Table of Debye temperature and elastic constant C11 for crystals of space group I-4m2

The following 13 crystals of space group I-4m2 were calculated with PET-OMat-S, using UPET. For each crystal the table shows the Debye temperature and elastic constant C11.

<table>
<tr><th>crystal</th><th>elastic Debye temperature (K)</th><th>C11 (GPa)</th></tr>
<tr><td>Mg5TeSe2S2</td><td>257.0</td><td>71.91</td></tr>
<tr><td>Zn2HgTe2Se</td><td>191.6</td><td>73.82</td></tr>
<tr><td>In5Sb3As2</td><td>200.3</td><td>74.39</td></tr>
<tr><td>In3Sb2P</td><td>213.9</td><td>78.68</td></tr>
<tr><td>GaIn2SbAs2</td><td>224.0</td><td>80.40</td></tr>
<tr><td>Al2AgAsSe2</td><td>263.7</td><td>95.32</td></tr>
<tr><td>In2TlP3</td><td>250.5</td><td>97.49</td></tr>
<tr><td>In5As2P3</td><td>266.4</td><td>99.08</td></tr>
<tr><td>Zn5TeS4</td><td>304.9</td><td>111.01</td></tr>
<tr><td>CoNi2Si3Ge3</td><td>331.6</td><td>181.76</td></tr>
<tr><td>Li2FeCuO4</td><td>670.4</td><td>255.53</td></tr>
<tr><td>CoNiCuMo</td><td>400.3</td><td>261.68</td></tr>
<tr><td>TaSi2BiO8</td><td>484.4</td><td>337.68</td></tr>
</table>

- The elastic constant C11 and the Debye temperature tend to go together in this table: a higher elastic constant C11 usually comes with a higher Debye temperature.
- The trend does not hold for In3Sb2P and Mg5TeSe2S2. The elastic constant C11 is 78.68 GPa for In3Sb2P and 71.91 GPa for Mg5TeSe2S2, while the Debye temperature is 213.9 K and 257.0 K respectively, so the Debye temperature of In3Sb2P is lower.
- Averaged over the 5 crystals that contain indium, the Debye temperature is 231.0 K. For the remaining crystals the mean is 363.0 K.